Films with (100) faces: work function and mean nearest-neighbour distance

Listed below are 8 films with (100) faces together with their work function and mean nearest-neighbour distance, as obtained from calculations with r2SCAN+rVV10 in the unnamed code.

```
crystal       crystal structure    film  work function (eV)  mean nearest-neighbour distance (Å)
TiSi(100)                  Cmmm  10.8 Å               3.918                                 2.62
NiSi(100)                  Pmmn   4.4 Å               4.732                                 2.29
Si2Pb3C(100)              I-4m2   6.2 Å               4.152                                 2.41
Ti2BC(100)               P2_1/m   8.7 Å               3.219                                 2.01
NiRuGe2(100)               P2_1   4.8 Å               4.568                                 2.40
YRh2Ge2(100)             I4/mmm   8.2 Å               4.294                                 2.53
PbSe2(100)               I4/mcm   9.6 Å               4.742                                 2.61
Ti2In5(100)              P4/mbm   9.9 Å               3.943                                 2.89
```

Within this set, the mean nearest-neighbour distance shows no evident dependence on the work function. The largest mean nearest-neighbour distance in the table belongs to Ti2In5(100) (2.89 Å), whereas the smallest mean nearest-neighbour distance is found for Ti2BC(100) (2.01 Å).